Listed below are formation energy, bulk modulus, density and mean nearest-neighbour distance for 7 crystals of space group Pm-3m that contain boron. None of the values is measured, since all come from PBE calculations in the unnamed plane-wave code.

| crystal | formation energy (eV/atom) | bulk modulus (GPa) | density (g/cm³) | mean nearest-neighbour distance (Å) |
|---|---|---|---|---|
| GdB6 | -0.46 | 168 | 5.300 | 1.84 |
| CaB6 | -0.41 | 149 | 2.442 | 1.87 |
| Sc3InB | -0.41 | 78 | 4.197 | 2.54 |
| YB6 | -0.40 | 173 | 3.711 | 1.83 |
| Mg3InB | 0.16 | 49 | 3.285 | 2.52 |
| Li3InB | 0.33 | 28 | 2.994 | 2.34 |
| Ga3InB | 0.38 | 58 | 6.038 | 2.44 |

Crystals with a higher bulk modulus tend to have a smaller mean nearest-neighbour distance. One exception concerns Sc3InB and Li3InB. Of the two, Sc3InB has the higher bulk modulus, at 78 GPa compared with 28 GPa. Its mean nearest-neighbour distance of 2.54 Å is nevertheless larger than the 2.34 Å found for Li3InB.